Listed here are 13 crystals of space group P3m1 with their densities of states near the Fermi level. These are calculated values, obtained with PBEsol in FLEUR, not measurements. The mean atomic mass is not a result of the calculations. It follows directly from the chemical formula.

```
crystal	DOS within 0.2 eV of the Fermi level (states/eV per atom)	mean atomic mass (u)
In2Ni2Ag	0.570	91
TaVSi	0.609	87
GaInAsN	0.105	68
Zr2TaC2N	0.300	67
In2Ni2Cu	0.569	82
TaWMoAs3	0.519	114
MnCoTeSe	0.830	80
Ga2AsN	0.138	57
GaInBSb3	0.123	93
RuMo3CN3	0.628	55
Fe2Co3Pd	1.050	66
In2Ni2Au	0.517	109
TaVMoP3	0.410	70
```

Knowing the density of states near the Fermi level of a crystal here tells one little about its mean atomic mass. Of the crystals listed, Fe2Co3Pd has the highest density of states near the Fermi level, at 1.050 states/eV per atom, and GaInAsN has the lowest density of states near the Fermi level, at 0.105 states/eV per atom.